**Calculated density, bulk modulus and elastic constant C13 for a set of crystals that contain iron**

We report density, bulk modulus and elastic constant C13 of 10 crystals that contain iron, all computed with MACE-MPA-0 using MACE 0.3.16.

| crystal | density (g/cm³) | bulk modulus (GPa) | C13 (GPa) |
|---|---|---|---|
| TaNbAl2Fe4 (R-3m) | 8.8 | 242.4 | 150.06 |
| FeAuPt2 (P4/mmm) | 17.3 | 202.3 | 169.05 |
| Fe9Ni2Pt (P4/mmm) | 9.2 | 191.8 | 183.00 |
| NaNb2FeO6 (P4/mmm) | 4.6 | 182.2 | 88.10 |
| LaAl2FeO6 (P4/mmm) | 5.4 | 180.1 | 136.26 |
| MnFeCo9Pt (P3m1) | 9.9 | 166.8 | 83.09 |
| FeNiSi4 (R-3m) | 4.7 | 147.5 | 101.31 |
| Zr2Fe2AsI (R3m) | 8.0 | 139.0 | 94.95 |
| Fe3Cu3Sb2 (P-4m2) | 8.8 | 113.0 | 83.67 |
| Fe3Cu3Sn2 (P-6m2) | 8.6 | 107.7 | 75.95 |

- Bulk modulus and elastic constant C13 tend to increase together across the table.
- Counter to this, the elastic constant C13 of TaNbAl2Fe4 (150.06 GPa) is lower than that of Fe9Ni2Pt (183.00 GPa), although TaNbAl2Fe4 has the higher bulk modulus (242.4 GPa against 191.8 GPa).
- Likewise, the higher bulk modulus of NaNb2FeO6 relative to FeNiSi4 (182.2 GPa vs. 147.5 GPa) coincides with a lower elastic constant C13 (88.10 GPa vs. 101.31 GPa).